For 6 crystals of three elements I ran PBE calculations in GPAW 26.7.0. The table shows the resulting volume per atom, net spin moment per atom and density of states near the Fermi level.

| crystal | volume per atom (Å³) | net moment per atom (μB) | DOS within 0.2 eV of the Fermi level (states/eV per atom) |
|---|---|---|---|
| TiCoGe2 (P4/mmm) | 14.054 | 0.051 | 0.69 |
| Al2FeCo (Pmc2_1) | 12.491 | 0.585 | 0.84 |
| LiNi3C (Pm-3m) | 10.616 | 0.128 | 0.85 |
| TiTaAg2 (P4/mmm) | 17.401 | 0.192 | 0.93 |
| Mn3InC (Pm-3m) | 12.272 | 1.171 | 1.08 |
| FeNi2Pt (P4mm) | 12.515 | 1.093 | 1.18 |

- I see a tendency for a larger net spin moment per atom to come with a higher density of states near the Fermi level, with a few entries that don't follow it.
- It doesn't hold for every pair. For Al2FeCo I get a net spin moment per atom of 0.585 μB and a density of states near the Fermi level of 0.84 states/eV per atom, for LiNi3C a net spin moment per atom of 0.128 μB and a density of states near the Fermi level of 0.85 states/eV per atom, so Al2FeCo has the larger net spin moment per atom but its density of states near the Fermi level is lower.
- Of all the entries, FeNi2Pt comes out with the highest density of states near the Fermi level (1.18 states/eV per atom), while the lowest density of states near the Fermi level belongs to TiCoGe2 (0.69 states/eV per atom).